This table covers 16 crystals of space group P2/c and gives lattice parameter b, lattice parameter c, minimum direct gap and mean nearest-neighbour distance for each. The values come from PBEsol calculations run in Quantum ESPRESSO.

| crystal | b (Å) | c (Å) | minimum direct gap (eV) | mean nearest-neighbour distance (Å) |
|---|---|---|---|---|
| NbAlO4 | 5.4484 | 4.87 | 3.428 | 1.89 |
| LiGaW2O8 | 5.6570 | 4.89 | 3.225 | 1.86 |
| ZnWO4 | 5.7149 | 4.92 | 2.869 | 1.88 |
| InAgW2O8 | 5.8352 | 5.04 | 1.949 | 1.91 |
| ScNbO4 | 5.6619 | 5.07 | 3.585 | 1.94 |
| ScTaO4 | 5.6709 | 5.10 | 4.125 | 1.95 |
| TiSiO4 | 5.1763 | 5.13 | 2.770 | 1.81 |
| NbInO4 | 5.7874 | 5.14 | 3.406 | 1.95 |
| TaInO4 | 5.7962 | 5.16 | 3.833 | 1.97 |
| YNbO4 | 5.3961 | 5.28 | 3.726 | 1.97 |
| YTaO4 | 5.4178 | 5.28 | 4.426 | 1.98 |
| LaNbO4 | 5.6654 | 5.46 | 3.590 | 1.99 |
| HfGeO4 | 5.4444 | 5.63 | 3.524 | 1.91 |
| ZrGeO4 | 5.4638 | 5.64 | 3.569 | 1.92 |
| HfTiO4 | 5.4787 | 5.74 | 2.955 | 1.94 |
| ZrHfO4 | 5.6483 | 5.99 | 4.204 | 2.06 |

The minimum direct gap of YTaO4 is the largest here, at 4.426 eV. That of InAgW2O8 is the smallest, at 1.949 eV. Crystals with a larger mean nearest-neighbour distance tend to have a larger minimum direct gap.

InAgW2O8 and LiGaW2O8 go against this. InAgW2O8 has the larger mean nearest-neighbour distance (1.91 Å against 1.86 Å) but the smaller minimum direct gap (1.949 eV against 3.225 eV). Here too the tendency fails. The mean nearest-neighbour distance of NbInO4 (1.95 Å) is larger than that of ZrGeO4 (1.92 Å), but the minimum direct gap of NbInO4 (3.406 eV) is smaller than that of ZrGeO4 (3.569 eV). Going down a group gives ScNbO4 3.585 eV, YNbO4 3.726 eV, LaNbO4 3.590 eV. The minimum direct gap does not keep to one direction. Split the table. The 3 crystals that contain tungsten average 2.681 eV in minimum direct gap, the remaining ones 3.626 eV.